**Computed density of states near the Fermi level, surface energy and work function of selected films that contain cobalt**

The table lists the density of states near the Fermi level, surface energy and work function of 14 films that contain cobalt. All values were calculated with r2SCAN in GPAW 26.7.0.

```
crystal           crystal structure    film  DOS within 0.2 eV of the Fermi level (states/eV per atom)  surface energy (J/m²)  work function (eV)
CoNiSi2(010)                 Pmc2_1  17.3 Å                                                       0.37                    3.2               4.153
CoWP(001)                      Pnma   6.7 Å                                                       0.56                    2.6               4.258
Co2MoB4(001)                   Immm  12.4 Å                                                       0.35                    2.5               5.065
CoNiB2(001)                  P2_1/m  16.0 Å                                                       0.45                    2.4               4.611
NbAlCo2(110)                 P4/mmm   3.9 Å                                                       0.96                    2.3               4.220
CoNi3Si4(110)                Pmc2_1   8.5 Å                                                       0.39                    2.2               4.718
CoPtSi2(010)                 Pmc2_1   5.9 Å                                                       0.44                    2.2               4.684
TiTaAl3Co(010)                 Amm2   3.7 Å                                                       0.87                    2.0               3.544
TiAl2CoNi2(010)                Amm2   8.1 Å                                                       0.71                    2.0               4.610
LuCoCuP2(100)                 I-4m2   5.6 Å                                                       0.60                    1.6               4.341
CoNi2Si6(100)                I4/mmm   7.6 Å                                                       0.24                    1.5               4.985
CoNiSi3Ge(11-20)                R3m   7.6 Å                                                       0.40                    1.5               5.003
CoCuSn2(10-10)                P-3m1  13.8 Å                                                       0.63                    1.2               4.375
LiCoAs(001)                  P4/nmm  18.2 Å                                                       0.68                    0.4               2.920
```

Sorted by density of states near the Fermi level, the table starts with CoNi2Si6(100) at 0.24 states/eV per atom. It ends with NbAlCo2(110) at 0.96 states/eV per atom. The density of states near the Fermi level and the work function tend to move in opposite directions. This holds for most entries. TiAl2CoNi2(010) and CoNiSi2(010) go against this tendency. TiAl2CoNi2(010) has the higher density of states near the Fermi level, 0.71 states/eV per atom against 0.37 states/eV per atom. Yet its work function is larger, 4.610 eV against 4.153 eV. A further counterexample is NbAlCo2(110) compared with LiCoAs(001). The density of states near the Fermi level of NbAlCo2(110) is 0.96 states/eV per atom. The density of states near the Fermi level of LiCoAs(001) is 0.68 states/eV per atom. Even so, the work function of NbAlCo2(110) is larger: 4.220 eV for NbAlCo2(110) against 2.920 eV for LiCoAs(001).